Calculations with PET-MAD-S 1.6 in UPET gave the formation energy and density shown here. The table contains 18 crystals of space group C2/m. The mean atomic mass follows directly from the formula of each crystal.

| crystal | formation energy (eV/atom) | density (g/cm³) | mean atomic mass (u) |
|---|---|---|---|
| CaC2 | -0.2062 | 2.16 | 21 |
| Sr2ZrCN4 | 0.1493 | 5.04 | 42 |
| TiNb2N3 | -1.4432 | 7.38 | 46 |
| AlBAs2 | -0.0612 | 4.30 | 47 |
| AgPS3 | -0.2713 | 3.53 | 47 |
| Zr6CN5 | -1.8576 | 7.08 | 52 |
| Y5InN6 | -1.6678 | 6.17 | 54 |
| Ga2In3N5 | 0.0123 | 8.10 | 55 |
| HfTiN2 | -1.9455 | 9.89 | 64 |
| Zn3Bi2S2Cl8 | -1.0663 | 4.39 | 64 |
| NaZnGa8 | -0.0203 | 5.51 | 65 |
| WMo2N3 | -0.4469 | 11.58 | 70 |
| Zr4W3N7 | -1.0411 | 10.47 | 72 |
| ZrHf5C2N4 | -1.7093 | 12.22 | 89 |
| Sr2LaTaAs4 | -1.1842 | 6.27 | 99 |
| GeSnTe2 | -0.1328 | 6.22 | 112 |
| CuAu3Sn4 | -0.0909 | 10.70 | 141 |
| TaNbW2 | -0.0505 | 15.73 | 160 |

TaNbW2 has the highest density, with 15.73 g/cm³. CaC2 has the lowest, with 2.16 g/cm³. As a rule, a higher mean atomic mass comes with a higher density. The trend is clear but not strict. Zn3Bi2S2Cl8 and TiNb2N3 form an exception. The mean atomic mass of Zn3Bi2S2Cl8 is 64 u, against 46 u for TiNb2N3. The density of Zn3Bi2S2Cl8 is 4.39 g/cm³, which is lower than the 7.38 g/cm³ of TiNb2N3. Density is mean atomic mass over volume per atom. Zn3Bi2S2Cl8 has heavier atoms than TiNb2N3. Its volume per atom is larger, at 24.227 Å³ against 10.339 Å³. This outweighs the mass, so Zn3Bi2S2Cl8 is less dense. For the 3 crystals that contain tungsten, the density averages 12.59 g/cm³. For all others it averages 6.60 g/cm³.